The following table covers 7 crystals that contain gold and gives their maximum zone-centre phonon frequency without LO shift, mean nearest-neighbour distance, minimum optical phonon frequency and density of states near the Fermi level as calculated with optB88-vdW in SIESTA.

| crystal | structure | max. phonon at Γ, no LO shift (cm⁻¹) | mean nearest-neighbour distance (Å) | min. optical phonon at Γ (cm⁻¹) | DOS within 0.2 eV of the Fermi level (states/eV per atom) |
|---|---|---|---|---|---|
| AuO2 | R-3m | 432 | 2.1468 | 309.14 | 0.81 |
| MnAu2 | I4/mmm | 184 | 2.7734 | 107.30 | 0.33 |
| Al2Au | antifluorite | 246 | 2.6483 | 207.82 | 0.31 |
| Li2GaAu | F-43m | 409 | 2.7058 | 127.19 | 0.30 |
| AgAu2Pd | F-43m | 170 | 2.8230 | 111.17 | 0.29 |
| Ag3Au | Cu3Au type | 166 | 2.9380 | 95.42 | 0.27 |
| LiMgAuSn | F-43m | 328 | 2.9091 | 104.32 | 0.19 |

A higher density of states near the Fermi level usually goes with a smaller mean nearest-neighbour distance in this set. The trend fails for MnAu2 against Al2Au: MnAu2 leads in density of states near the Fermi level (0.33 states/eV per atom against 0.31 states/eV per atom), but its mean nearest-neighbour distance is larger (2.7734 Å against 2.6483 Å).